We calculate the minimum direct gaps of 12 crystals of three elements with HSEsol, using the unnamed code, and collect the results below. These calculations use structures previously relaxed with r2SCAN. The formula alone sets the mean atomic mass, so this column is not a calculated result.

```
crystal   structure  minimum direct gap (eV)  mean atomic mass (u)
Si2GeO6        C222                     6.64                    25
TiSi2O6        C222                     6.06                    22
Na3VO4        I-42m                     5.73                    23
Zr3HfO8      I4/mmm                     4.96                    48
Zr2TiO6       P-3m1                     3.62                    36
Ta3VO10        Amm2                     3.44                    54
Zr3TiO8      P4/mmm                     3.04                    37
Y2AlN3         C2/m                     1.55                    41
Cd3SeS2       P-3m1                     1.28                    80
Zn3TeS2        P3m1                     1.14                    65
BaAgAs     P6_3/mmc                     0.52                   107
GaIn5As6       P31m                     0.37                    91
```

The minimum direct gap ranges from 0.37 eV for GaIn5As6 up to 6.64 eV for Si2GeO6. The minimum direct gap and the mean atomic mass mostly move in opposite directions across the table.

One exception is Zr3HfO8 compared with Zr3TiO8. Its minimum direct gap is larger (4.96 eV against 3.04 eV), while its mean atomic mass is higher (48 u against 37 u). The tendency also fails for Ta3VO10 relative to Y2AlN3. The minimum direct gap of Ta3VO10 is larger, at 3.44 eV against 1.55 eV, but its mean atomic mass is higher, at 54 u against 41 u. The mean minimum direct gap is 4.78 eV over the 7 crystals that contain oxygen and 0.97 eV over the others.